# Table of change in volume per atom, distance to the site's neighbours and maximum atomic spin moment for point defects in crystals that contain oxygen

For 9 point defects in crystals that contain oxygen, change in volume per atom, distance to the site's neighbours and maximum atomic spin moment were computed with PBEsol, using VASP 6.6.1, and are collected below.

\begin{tabular}{lrrrrr}
\hline
crystal & crystal structure & defect & change in volume (\%) & mean distance to neighbours (Å) & max. spin moment of an atom (μB) \\
\hline
Mg2Zn3O5 & R3m & 16.7\% Mn & 1.04 & 2.01 & 4.3 \\
ZnO & wurtzite & Rh-doped, cell of 36 atoms & 1.19 & 2.11 & 2.1 \\
V2O3 & R-3c & 12.5\% Hf & 5.07 & 2.08 & 1.6 \\
Ga2O3 & C2/m & 5.56\% N & 0.74 & 1.93 & 0.6 \\
SiO2 & Ima2 & 12.5\% N & 1.51 & 1.70 & 0.5 \\
SrTiO3 & I4/mcm & 16.7\% N & 1.90 & 1.99 & 0.5 \\
PbTiO3 & P4mm & 16.7\% In & 1.02 & 2.56 & 0.4 \\
La2SiO5 & P2\_1/c & In-doped, cell of 32 atoms & 2.73 & 2.04 & 0.3 \\
AlInO3 & R32 & Cd-doped, cell of 40 atoms & 0.36 & 2.27 & 0.1 \\
\hline
\end{tabular}

V2O3 with 12.5% Hf has the largest change in volume per atom of the set, 5.07 %, while the smallest change in volume per atom is that of Cd-doped AlInO3, 0.36 %. Plotted against each other, distance to the site's neighbours and change in volume per atom scatter without a clear trend in this set. The distance to the site's neighbours of Rh-doped ZnO is 2.11 Å, close to the 2.08 Å of V2O3 with 12.5% Hf, yet the change in volume per atom is 1.19 % for one and 5.07 % for the other.